### Band gap, electron affinity and mean nearest-neighbour distance of films that contain zinc

The table below lists the band gap, electron affinity and mean nearest-neighbour distance of 9 films that contain zinc, which we calculate with r2SCAN in VASP 6.6.1.

\begin{tabular}{lrrrrr}
\hline
crystal & crystal structure & film & band gap (eV) & electron affinity (eV) & mean nearest-neighbour distance (Å) \\
\hline
ZnCu2GeSe2S2(010) & Pmn2\_1 & 13.2 Å & 0.9 & 4.10 & 2.288 \\
MgZnTe2(11-20) & P3m1 & 6.6 Å & 2.7 & 3.17 & 2.641 \\
CdZnS2(11-20) & R3m & 11.8 Å & 2.3 & 3.95 & 2.354 \\
MgZn2CdS4(010) & Cm & 5.9 Å & 3.0 & 3.34 & 2.327 \\
ZnCdSe2(11-20) & P3m1 & 4.1 Å & 2.8 & 3.44 & 2.430 \\
ZnSnAs2(110) & I-42d & 6.2 Å & 0.3 & 4.85 & 2.488 \\
ZnPbS2(11-20) & R3m & 7.8 Å & 2.0 & 3.31 & 2.400 \\
ZnSnSb2(110) & I-42d & 4.5 Å & 0.7 & 4.31 & 2.667 \\
ZnO(10-10) & wurtzite & 5.6 Å & 1.7 & 4.29 & 1.877 \\
\hline
\end{tabular}

Crystals with a larger electron affinity mostly have a smaller band gap. Compare MgZn2CdS4(010) with MgZnTe2(11-20): MgZn2CdS4(010) has the larger electron affinity, 3.34 eV against 3.17 eV, while its band gap of 3.0 eV is larger than the 2.7 eV of MgZnTe2(11-20). For electron affinity, the values run between 3.17 eV for MgZnTe2(11-20) and 4.85 eV for ZnSnAs2(110).